We list 18 films that contain silver in the table below. Each row shows the density of states near the Fermi level and surface energy of one crystal. These values were computed with r2SCAN in VASP 6.6.1.

\begin{tabular}{lrrrr}
\hline
crystal & crystal structure & film & DOS within 0.2 eV of the Fermi level (states/eV per atom) & surface energy (J/m²) \\
\hline
AgW3(010) & Immm & 6.6 Å & 0.922 & 2.71 \\
Cu6Ag(001) & C2/m & 17.2 Å & 0.306 & 1.91 \\
AgRu(11-20) & R-3m & 5.4 Å & 1.352 & 1.65 \\
Ag2Pd7(10-11) & P-31m & 10.6 Å & 1.389 & 1.63 \\
ThAg2(11-20) & P6/mmm & 7.2 Å & 1.080 & 1.37 \\
AlCuAg2(010) & Cm & 4.4 Å & 0.518 & 1.35 \\
Cu2Ag(11-20) & P-3m1 & 4.0 Å & 0.382 & 1.33 \\
Cu3Ag(111) & Cu3Au type & 4.3 Å & 0.282 & 1.26 \\
ScAg(110) & CsCl type & 14.4 Å & 0.908 & 1.26 \\
Ag2Pd3Sn(010) & C2/m & 8.3 Å & 0.429 & 1.24 \\
Sc5NiAg4(110) & P4/mmm & 4.6 Å & 1.001 & 1.19 \\
CuAg(001) & C2/m & 8.6 Å & 0.299 & 1.18 \\
ZnCuAgPt(110) & Pmm2 & 4.5 Å & 0.353 & 1.16 \\
Ag8Au(110) & I4/mmm & 12.2 Å & 0.286 & 1.04 \\
InNiAg(11-20) & P3m1 & 8.9 Å & 0.487 & 0.91 \\
Al3Cu2Ag(110) & P2/m & 9.5 Å & 0.228 & 0.79 \\
Ag3Sn(100) & Pmmn & 9.6 Å & 0.266 & 0.67 \\
CsAgF3(100) & I4/mcm & 9.5 Å & 0.239 & 0.36 \\
\hline
\end{tabular}

Crystals with a higher density of states near the Fermi level mostly have a higher surface energy as well. Sc5NiAg4(110) and Cu6Ag(001) go against this tendency. The density of states near the Fermi level of Sc5NiAg4(110) is higher, at 1.001 states/eV per atom against 0.306 states/eV per atom. Yet its surface energy is lower, at 1.19 J/m² against 1.91 J/m². The density of states near the Fermi level is almost equal for AgW3(010) (0.922 states/eV per atom) and ScAg(110) (0.908 states/eV per atom). The surface energy is not. It is 2.71 J/m² for AgW3(010) and 1.26 J/m² for ScAg(110). The surface energy ranges from 0.36 J/m² for CsAgF3(100) to 2.71 J/m² for AgW3(010).